### Computed outward shift of the neighbours and maximum shift of a host atom of point defects in crystals that contain rubidium

The table below lists outward shift of the neighbours and maximum shift of a host atom for 8 point defects in crystals that contain rubidium. These are calculated values, obtained with SevenNet-l3i5 using SevenNet.

| crystal | crystal structure | defect | mean outward shift of neighbours (Å) | max. shift of a host atom (Å) |
|---|---|---|---|---|
| Rb2Sn2O3 | R-3m | Sn vacancy, cell of 27 atoms | 0.5 | 0.6 |
| RbVBr3 | P6_3/mmc | V vacancy, cell of 29 atoms | 0.4 | 0.5 |
| Rb2PtS2 | Immm | Pt vacancy, cell of 34 atoms | 0.3 | 0.4 |
| RbZn4As3 | P4/mmm | As vacancy (8-fold site), cell of 31 atoms | −0.3 | 0.3 |
| RbF | P6_3/mmc | Rb vacancy, cell of 31 atoms | 0.2 | 0.2 |
| RbKBa6 | P-6m2 | Rb-on-Ba antisite (site 1 of 2), cell of 24 atoms | 0.0 | 0.2 |
| RbKAl2F8 | Cmmm | F vacancy (site 1 of 3), cell of 23 atoms | 0.2 | 0.2 |
| RbMgF3 | cubic perovskite | Rb vacancy, cell of 34 atoms | 0.0 | 0.1 |

At the top end of the maximum shift of a host atom column sits the Sn vacancy in Rb2Sn2O3 with 0.6 Å. At the bottom end sits the Rb vacancy in RbMgF3 with 0.1 Å. If you compare maximum shifts of a host atom and outward shifts of the neighbours, the crystals with the larger maximum shifts of a host atom mostly also have the larger outward shifts of the neighbours. The As vacancy in RbZn4As3 and the Rb vacancy in RbF are a case where the trend breaks. Although the As vacancy in RbZn4As3 has the larger maximum shift of a host atom, at 0.3 Å versus 0.2 Å, its outward shift of the neighbours is smaller, at −0.3 Å versus 0.2 Å. Splitting the table helps here: the 3 crystals that contain fluorine average 0.2 Å in maximum shift of a host atom, the others 0.4 Å.